The table below lists the maximum gap near the Fermi level, maximum shift of a host atom and defect formation energy of 11 point defects in crystals that contain selenium, all calculated with r2SCAN in VASP.

```
crystal     crystal structure                                              defect  max. gap near the Fermi level (eV)  max. shift of a host atom (Å)  defect formation energy (eV)
Ge2TeSe                    Cm   Se-on-Te antisite (site 1 of 3), cell of 36 atoms                               0.420                           0.12                          -0.3
Ge2PbTe2Se               P3m1   Se-on-Te antisite (6-fold site), cell of 24 atoms                               0.794                           0.13                          -0.2
ZnCd3Se4                P-43m                 Cd-on-Zn antisite, cell of 32 atoms                               1.166                           0.17                           0.2
GeSn2Te2Se               P3m1  Ge-on-Sn antisite (next to 6 Te), cell of 24 atoms                               0.450                           0.09                           0.4
Tl3AsSe3                  R3m                   Se interstitial, cell of 29 atoms                               1.158                           0.95                           0.6
Pb4Se3S                P4/mmm                   Se interstitial, cell of 33 atoms                               0.559                           1.15                           1.5
Sn3Se2S4                    –                 Se vacancy, sheet, cell of 26 atoms                               0.939                           0.57                           1.7
Ge2SnTe2Se               P3m1          Te vacancy (6-fold site), cell of 23 atoms                               0.364                           0.55                           1.9
Cd2PbTe2Se                 Cm          Te vacancy (site 4 of 4), cell of 35 atoms                               1.062                           0.97                           2.4
Mg2SeS                     Cm          Mg vacancy (site 6 of 6), cell of 35 atoms                               1.712                           1.20                           5.7
MgSe2O5                  Pbcn                        Mg vacancy, cell of 31 atoms                               2.081                           1.15                           8.7
```

- Of all the crystals in the table, the Mg vacancy in Mg2SeS shows the largest maximum shift of a host atom (1.20 Å) and the Ge-on-Sn antisite in GeSn2Te2Se the smallest (0.09 Å).
- In general, a higher defect formation energy goes along with a larger maximum shift of a host atom in this set.
- The Ge-on-Sn antisite in GeSn2Te2Se and the Se-on-Te antisite in Ge2PbTe2Se go against this: the Ge-on-Sn antisite in GeSn2Te2Se has the higher defect formation energy of the two (0.4 eV against -0.2 eV), yet its maximum shift of a host atom is smaller (0.09 Å against 0.13 Å).

The defects are neutral, and their energies refer to atoms exchanged with the pure elements.